Calculated formation energy and volume per atom of crystals that contain tin

For 11 crystals that contain tin we calculated the formation energy and volume per atom with vdW-DF-C09 in SIESTA, and the results are in the table below. The mean atomic mass column is taken from the formula rather than from the calculations.

| crystal | formation energy (eV/atom) | mean atomic mass (u) | volume per atom (Å³) |
|---|---|---|---|
| SrSnO3 (Imma) | −2.577 | 50.9 | 13.5 |
| Sc2SnPbO6 (P4/mmm) | −1.388 | 51.2 | 14.5 |
| GeSnO2 (Imma) | −1.334 | 55.8 | 16.0 |
| ZnSn5O6 (P4mm) | −1.466 | 62.9 | 17.0 |
| MgSn5O6 (P4mm) | −1.666 | 59.5 | 17.3 |
| Cd3Sn5S8 (Fmm2) | −0.457 | 74.2 | 23.5 |
| Sn3C (P3m1) | 0.544 | 92.0 | 23.8 |
| Si3Ge4Sn3 (R3m) | 0.104 | 73.1 | 25.9 |
| SnPbSeS (Amm2) | −0.631 | 109.2 | 25.9 |
| GeSnTeS (P4/mmm) | −0.276 | 87.8 | 26.3 |
| Sr4Ca4Ge3Sn (Pm) | −0.772 | 70.6 | 30.7 |

There is a rough trend that the formation energy is higher where the mean atomic mass is higher. SnPbSeS and Si3Ge4Sn3 do not follow this. The mean atomic mass of SnPbSeS is higher (109.2 u versus 73.1 u), but its formation energy of −0.631 eV/atom is lower than the 0.104 eV/atom of Si3Ge4Sn3. Crystals that contain oxygen (5 of them) have a mean formation energy of −1.686 eV/atom, compared with −0.248 eV/atom for the others. Of all crystals in the table, Sn3C has the highest formation energy (0.544 eV/atom) and SrSnO3 the lowest formation energy (−2.577 eV/atom).